**Crystals of space group Cm that contain tin, calculated formation energy and mean nearest-neighbour distance**

UPET calculations with PET-OMat-S gave the formation energy and mean nearest-neighbour distance of the 10 crystals of space group Cm that contain tin tabulated below. The formula, not the calculation, gives the mean atomic mass.

| crystal | formation energy (eV/atom) | mean atomic mass (u) | mean nearest-neighbour distance (Å) |
|---|---|---|---|
| Sn2Sb2Se5 | −0.31 | 97.3 | 2.77 |
| Si2Ge2SnC | 0.34 | 55.4 | 2.24 |
| Si9GeSn2 | 0.10 | 46.9 | 2.41 |
| Ge13Sn3 | 0.04 | 81.3 | 2.53 |
| Si7SnC4 | 0.35 | 30.3 | 2.00 |
| Si4Ge5Sn | 0.05 | 59.4 | 2.44 |
| In4Cu5Sn | 0.07 | 89.6 | 2.66 |
| ZrSi5SnC5 | 0.12 | 34.2 | 1.92 |
| Ge3Sn2Te4Se | −0.19 | 104.5 | 2.85 |
| Si6Ge3Sn2C | 0.26 | 53.0 | 2.30 |

Ge3Sn2Te4Se has the largest mean nearest-neighbour distance in the table (2.85 Å), ZrSi5SnC5 the smallest mean nearest-neighbour distance (1.92 Å). Where the mean atomic mass is higher, the mean nearest-neighbour distance is mostly larger as well. The tendency fails for Si2Ge2SnC compared with Si9GeSn2: mean atomic mass 55.4 u against 46.9 u, yet mean nearest-neighbour distance 2.24 Å against 2.41 Å, so its mean nearest-neighbour distance is smaller despite its higher mean atomic mass.